In this example, the unnamed code and rVV10 were used to calculate the elastic constant C33, density and mean nearest-neighbour distance for 7 crystals of space group P-3m1, and the results are collected in the table below.

| crystal | C33 (GPa) | density (g/cm³) | mean nearest-neighbour distance (Å) |
|---|---|---|---|
| MgH2O2 | 69.85 | 2.366 | 1.20 |
| NiH2O2 | 65.47 | 3.900 | 1.20 |
| Nb3SnS8 | 46.08 | 4.180 | 2.52 |
| Ge2Sb2Se5 | 55.19 | 5.512 | 2.85 |
| PtSnS4 | 33.12 | 5.736 | 2.53 |
| Ga2GeBi2Te7 | 40.08 | 6.656 | 2.99 |
| WTeSe | 53.51 | 9.030 | 2.65 |

Looking down the column, MgH2O2 has the highest elastic constant C33 in the table (69.85 GPa), while PtSnS4 has the lowest (33.12 GPa). As a general pattern, the elastic constant C33 tends to be lower where the density is higher. Some crystals may not follow it. Looking closely, WTeSe and PtSnS4 do not fit the pattern. The density is 9.030 g/cm³ for WTeSe and 5.736 g/cm³ for PtSnS4, while the elastic constant C33 is 53.51 GPa for WTeSe and 33.12 GPa for PtSnS4, so the elastic constant C33 of WTeSe is higher.